Below are 14 point defects in crystals that contain hafnium with their maximum shift of a host atom and maximum gap near the Fermi level. All values were calculated with PBEsol using VASP 6.6.1.

| crystal | crystal structure | defect | max. shift of a host atom (Å) | max. gap near the Fermi level (eV) |
|---|---|---|---|---|
| ZrHfO4 | P-4m2 | Hf-on-Zr antisite, cell of 48 atoms | 0.017 | 4.3 |
| ZrHfSe4 | – | Hf-on-Zr antisite, sheet, cell of 36 atoms | 0.021 | 0.3 |
| ZrHf2SnO8 | Pmmm | O vacancy (next to 3 Hf), cell of 23 atoms | 0.046 | 2.2 |
| HfTiO4 | I-4m2 | Ti-on-Hf antisite, −1.6% biaxial strain in the (001) plane, cell of 30 atoms | 0.093 | 2.4 |
| Ba2ZrHfO6 | P4/mmm | Ba vacancy, cell of 29 atoms | 0.120 | 3.4 |
| Hf3Ge3N8 | R3 | N vacancy (next to 1 Ge and 2 Hf), cell of 27 atoms | 0.266 | 1.1 |
| HfTiAl4O10 | Amm2 | Al vacancy (site 1 of 2), cell of 47 atoms | 0.268 | 2.3 |
| HfO2 | P2_1/c | Hf interstitial, cell of 25 atoms | 0.272 | 2.2 |
| Zr2HfSiO8 | I-4 | Zr vacancy (4-fold site), cell of 23 atoms | 0.288 | 3.7 |
| ZrHfS4 | – | S vacancy (next to 2 Hf and 1 Zr), sheet, cell of 35 atoms | 0.386 | 1.3 |
| ZrHfSi2O8 | I-4m2 | Zr-on-Si antisite (site 1 of 2), cell of 36 atoms | 0.396 | 4.7 |
| SrHfN2 | R-3m | Sr interstitial, cell of 29 atoms | 0.519 | 0.6 |
| HfGeSn2O8 | Immm | Sn vacancy, cell of 23 atoms | 0.559 | 1.1 |
| Hf3SnO8 | Immm | O vacancy (site 1 of 3), cell of 23 atoms | 0.668 | 1.9 |

The maximum gap near the Fermi level of the Zr-on-Si antisite in ZrHfSi2O8 is the largest in the table, at 4.7 eV, and that of the Hf-on-Zr antisite in ZrHfSe4 the smallest, at 0.3 eV. The data show no evident relation between the maximum gap near the Fermi level and the maximum shift of a host atom. Of the entries, 10 contain oxygen. Their mean maximum gap near the Fermi level is 2.8 eV, compared with 0.8 eV for the others.